The table lists the density of states near the Fermi level and work function of 9 films with (010) faces, calculated with optB88-vdW in SIESTA 5.4.2. The structures used here are those relaxed with PBEsol.

```
crystal,crystal structure,film,DOS within 0.2 eV of the Fermi level (states/eV per atom),work function (eV)
NbWO4(010),Cmmm,14.1 Å,0.46,5.1
NiCu5(010),Cmmm,15.9 Å,0.37,4.7
CoPtSiGe(010),Pmc2_1,18.1 Å,0.33,4.6
MgSb2(010),P2_1/m,6.0 Å,0.35,4.0
Zr2HfTiN2(010),Amm2,3.8 Å,0.90,3.0
TaNbAsP(010),Imm2,5.1 Å,0.89,4.3
NiPtSiGe(010),P2_1/m,7.1 Å,0.52,4.8
Al3Ni(010),Pnma,7.3 Å,0.48,3.7
NiCu2Pt(010),C2/m,3.9 Å,0.92,4.7
```

The highest density of states near the Fermi level belongs to NiCu2Pt(010) (0.92 states/eV per atom), the lowest density of states near the Fermi level to CoPtSiGe(010) (0.33 states/eV per atom). In this table, the density of states near the Fermi level and the work function show no clear relation.